# Mean nearest-neighbour distance and band gap of crystals of space group Amm2

For 15 crystals of space group Amm2, the mean nearest-neighbour distance and band gap given here were calculated with LAK, using VASP 6.6.1.

| crystal | mean nearest-neighbour distance (Å) | band gap (eV) |
|---|---|---|
| GeSnO3 | 1.968 | 2.02 |
| BaTiO3 | 2.095 | 2.62 |
| KYSn2O6 | 2.139 | 2.49 |
| Ba2TiSnO6 | 2.150 | 2.84 |
| KYZr2O6 | 2.150 | 4.30 |
| Ba2HfTiO6 | 2.150 | 3.13 |
| Nb3Ru2C2N3 | 2.217 | 0.00 |
| Si5Ge3 | 2.398 | 1.08 |
| AlGa3As2P2 | 2.421 | 1.93 |
| Si3Ge4Pb | 2.472 | 0.00 |
| ZrTiSi4 | 2.535 | 0.00 |
| AlGaIn2Sb3As | 2.678 | 0.19 |
| Al2In2Sb3As | 2.680 | 0.36 |
| Ge4Sn3Pb | 2.724 | 0.00 |
| Ca2GaSb | 3.011 | 0.00 |

With 3.011 Å, Ca2GaSb shows the largest mean nearest-neighbour distance of the set, while GeSnO3, with 1.968 Å, shows the smallest. For most pairs of crystals in the table, the one with the larger mean nearest-neighbour distance has the smaller band gap.

One departure from this pattern concerns KYZr2O6 and GeSnO3. The mean nearest-neighbour distance of KYZr2O6 is larger (2.150 Å against 1.968 Å), while its band gap is larger (4.30 eV against 2.02 eV). With almost equal mean nearest-neighbour distance, namely 2.139 Å for KYSn2O6 and 2.150 Å for KYZr2O6, the two crystals nevertheless show a clear difference in band gap: 2.49 eV and 4.30 eV. Such calculations leave open whether all of these crystals are accessible in practice. Some of them exist only as theoretical structures.